## Bismuth-doped crystals: substitution energy and density of states near the Fermi level

For 14 bismuth-doped crystals, we calculated the substitution energy and density of states near the Fermi level. The calculations used PBEsol and were carried out in SIESTA.

| crystal | crystal structure | defect | substitution energy (eV) | DOS within 0.4 eV of the Fermi level (states/eV per atom) |
|---|---|---|---|---|
| NiCu2SnSe4 | I-4 | Bi-doped, cell of 32 atoms | 0.660 | 0.6 |
| Mn2CrTe3 | C2/m | Bi-doped, cell of 24 atoms | 0.755 | 0.5 |
| TiMo3N4 | P-6m2 | Bi-doped, cell of 32 atoms | 6.385 | 0.4 |
| HfTiN2 | P4/mmm | Bi-doped, cell of 32 atoms | 8.844 | 0.4 |
| SnP | rock salt | Bi-doped, cell of 32 atoms | 0.498 | 0.3 |
| TaNb2C3 | P2/m | Bi-doped, cell of 24 atoms | 7.730 | 0.3 |
| Au2PbP2 | Cmcm | Bi-doped, cell of 30 atoms | -0.002 | 0.3 |
| Cu2Sb | P4/nmm | Bi-doped, cell of 24 atoms | 0.371 | 0.3 |
| NbGeSb | P4/nmm | Bi-doped, cell of 24 atoms | 0.721 | 0.3 |
| Zn | fcc | Bi-doped, cell of 27 atoms | 1.836 | 0.3 |
| Pt2Si | I4/mmm | Bi-doped, cell of 24 atoms | 3.728 | 0.3 |
| Si3Ge2SnC2 | R3m | Bi-doped, cell of 32 atoms | 1.924 | 0.2 |
| Nb2WCN2 | Amm2 | Bi-doped, cell of 30 atoms | 7.039 | 0.2 |
| Si2GeSn | P3m1 | Bi-doped, cell of 36 atoms | 0.933 | 0.1 |

Sorting the crystals by substitution energy does not sort them by density of states near the Fermi level in any recognisable way. Bi-doped HfTiN2 has the highest substitution energy in the table. The lowest belongs to Bi-doped Au2PbP2.

The defects are all neutral. Their energies are given for atoms exchanged with the pure elements.